Table of change in volume per atom, distance to the site's neighbours and substitution energy for phosphorus-doped crystals

I calculated the change in volume per atom, distance to the site's neighbours and substitution energy of 10 phosphorus-doped crystals with PET-MAD-S 1.6, using UPET 0.3.1, and put the results in the table below.

```json
[
  {"crystal": "C", "crystal structure": "diamond", "defect": "P-doped, cell of 32 atoms", "change in volume (%)": 4.498, "mean distance to neighbours (Å)": 1.711, "substitution energy (eV)": 3.058},
  {"crystal": "Nb2C", "crystal structure": "CdI2 type", "defect": "P-doped, −1% biaxial strain in the (0001) plane, cell of 27 atoms", "change in volume (%)": 0.766, "mean distance to neighbours (Å)": 2.316, "substitution energy (eV)": 1.187},
  {"crystal": "TiTaC2", "crystal structure": "R-3m", "defect": "P-doped, cell of 28 atoms", "change in volume (%)": 3.318, "mean distance to neighbours (Å)": 2.385, "substitution energy (eV)": 1.145},
  {"crystal": "W2MoN3", "crystal structure": "R32", "defect": "P-doped, cell of 24 atoms", "change in volume (%)": 4.348, "mean distance to neighbours (Å)": 2.359, "substitution energy (eV)": 1.104},
  {"crystal": "SiC", "crystal structure": "P6_3mc", "defect": "P-doped, cell of 32 atoms", "change in volume (%)": -0.634, "mean distance to neighbours (Å)": 1.828, "substitution energy (eV)": 0.837},
  {"crystal": "Si4SnC5", "crystal structure": "Cm", "defect": "P-doped, cell of 30 atoms", "change in volume (%)": 3.403, "mean distance to neighbours (Å)": 2.239, "substitution energy (eV)": 0.739},
  {"crystal": "PtTeSe", "crystal structure": "P3m1", "defect": "P-doped, cell of 27 atoms", "change in volume (%)": -2.197, "mean distance to neighbours (Å)": 2.452, "substitution energy (eV)": 0.550},
  {"crystal": "Cu3Se2S", "crystal structure": "Cmcm", "defect": "P-doped, cell of 36 atoms", "change in volume (%)": -0.905, "mean distance to neighbours (Å)": 2.249, "substitution energy (eV)": 0.499},
  {"crystal": "GaIn2Sb2As", "crystal structure": "Pmn2_1", "defect": "P-doped, cell of 24 atoms", "change in volume (%)": -0.884, "mean distance to neighbours (Å)": 2.557, "substitution energy (eV)": 0.084},
  {"crystal": "Al2SbAs", "crystal structure": "P-4m2", "defect": "P-doped, cell of 32 atoms", "change in volume (%)": -0.696, "mean distance to neighbours (Å)": 2.439, "substitution energy (eV)": -0.060}
]
```

Of all the entries, P-doped C comes out with the highest substitution energy (3.058 eV), while the lowest substitution energy belongs to P-doped Al2SbAs (-0.060 eV). Crystals with a higher substitution energy mostly have a larger change in volume per atom as well, though not in every case. I'd point to P-doped PtTeSe and P-doped Al2SbAs as one exception. The substitution energy is 0.550 eV for P-doped PtTeSe and -0.060 eV for P-doped Al2SbAs, while the change in volume per atom is -2.197 % for P-doped PtTeSe and -0.696 % for P-doped Al2SbAs, so the change in volume per atom of P-doped PtTeSe is smaller despite its higher substitution energy. Likewise, P-doped Nb2C has a higher substitution energy than P-doped W2MoN3 (1.187 eV compared with 1.104 eV), and still its change in volume per atom is smaller, at 0.766 % compared with 4.348 %. I get a mean substitution energy of 1.393 eV for the 5 crystals that contain carbon and 0.435 eV for all others.